The data cover 10 films that contain oxygen. Their mean nearest-neighbour distance and electron affinity were computed in Quantum ESPRESSO at the PBE level.

```
crystal	crystal structure	film	mean nearest-neighbour distance (Å)	electron affinity (eV)
LiAlO2(001)	P4_12_12	4.7 Å	1.74	2.6
LaYO3(010)	P2_1/m	7.6 Å	2.22	1.4
MgO(110)	rock salt	6.0 Å	2.01	2.8
Sc2O3(0001)	R-3c	9.6 Å	2.03	3.8
Mg3Zn2O5(100)	C2/m	13.1 Å	2.03	3.9
TiO2(001)	C2/m	19.0 Å	1.86	4.4
La4Y2O9(001)	C2/m	8.8 Å	2.30	1.5
La2TeO2(101)	I4/mmm	7.9 Å	2.50	1.2
Cs2CuAgO2(010)	C2/m	5.9 Å	2.20	1.3
Na2PtO2(010)	Immm	4.6 Å	2.14	2.4
```

Among these crystals, the mean nearest-neighbour distance is largest for La2TeO2(101) (2.50 Å). It is smallest for LiAlO2(001) (1.74 Å). As a rule, a larger electron affinity comes with a smaller mean nearest-neighbour distance. The trend is clear but not strict. Mg3Zn2O5(100) and LiAlO2(001) form an exception. The electron affinity of Mg3Zn2O5(100) is 3.9 eV, against 2.6 eV for LiAlO2(001). The mean nearest-neighbour distance of Mg3Zn2O5(100) is 2.03 Å, which is larger than the 1.74 Å of LiAlO2(001).